Listed below are the minimum direct gaps of 10 crystals that contain gallium. The values were calculated with VASP at the HSE06 level. Structural relaxation was performed separately, using r2SCAN+rVV10, before the properties were computed. The mean atomic mass column is determined by the formula of each crystal, not by the calculations.

| crystal | minimum direct gap (eV) | mean atomic mass (u) |
|---|---|---|
| GaGeTe3 (P-31m) | 0.761 | 105.03 |
| GaIn2N3 (Cmcm) | 1.246 | 56.90 |
| GaS (R-3m) | 2.616 | 50.89 |
| GaB2N3 (Cmcm) | 3.996 | 22.23 |
| Ga2PN (Amm2) | 0.828 | 46.11 |
| Ga3AsSeS2 (Cm) | 0.812 | 61.03 |
| GaB2N3 (C2/m) | 3.910 | 22.23 |
| GaBN2 (Pmm2) | 3.683 | 27.14 |
| GaBPN (Pmm2) | 0.761 | 31.38 |
| GaIn7TeSe7 (P3m1) | 0.929 | 97.12 |

As a general tendency, crystals whose mean atomic mass is higher have a smaller minimum direct gap. An exception is provided by GaIn7TeSe7 and GaBPN: GaIn7TeSe7 has the higher mean atomic mass (97.12 u against 31.38 u), yet its minimum direct gap is larger (0.929 eV against 0.761 eV). The mean minimum direct gap is 3.087 eV for the 4 members that contain boron and 1.199 eV for the remainder of the set.